# Crystals that contain sulfur: calculated minimum optical phonon frequency and band gap

For 17 crystals that contain sulfur, the table gives the minimum optical phonon frequency and band gap as we calculate them with PW91, using SIESTA.

| crystal | min. optical phonon at Γ (cm⁻¹) | band gap (eV) |
|---|---|---|
| HgSnS2 (P4/mmm) | 42.5 | 0.00 |
| WS3 (P6/mmm) | -111.3 | 0.00 |
| CdHgTeS (P3m1) | 21.8 | 0.00 |
| Hg2SeS (P3m1) | 32.9 | 0.00 |
| ZnCdSeS (P3m1) | 51.5 | 1.18 |
| SrSnS2 (Pmm2) | -76.8 | 0.37 |
| Mg3TeSeS (P3m1) | 68.1 | 1.48 |
| La4Se3S2O2 (Amm2) | -109.7 | 1.00 |
| Mg2TeS (P-4m2) | 78.5 | 1.88 |
| GeSb2S4 (I-4m2) | -163.6 | 0.00 |
| CdHgSeS (P3m1) | 27.9 | 0.00 |
| ZnS (wurtzite) | 84.3 | 2.34 |
| ZnHgS2 (P3m1) | 35.1 | 0.66 |
| MgCdTeS (P3m1) | 40.4 | 0.66 |
| Cd2Hg2Te3S (Pm) | 19.7 | 0.00 |
| NaLiS (half-Heusler) | 231.3 | 3.07 |
| Zn2TeS (P-4m2) | 64.5 | 1.09 |

In most cases, a larger band gap goes with a higher minimum optical phonon frequency. La4Se3S2O2 and HgSnS2 go against this tendency: La4Se3S2O2 has the larger band gap (1.00 eV against 0.00 eV), yet its minimum optical phonon frequency is lower, -109.7 cm⁻¹ against 42.5 cm⁻¹. NaLiS has the highest minimum optical phonon frequency in the table, 231.3 cm⁻¹, and GeSb2S4 has the lowest minimum optical phonon frequency, -163.6 cm⁻¹. The table reports each imaginary frequency with a minus sign, so any negative entry signals that the structure is unstable in this form.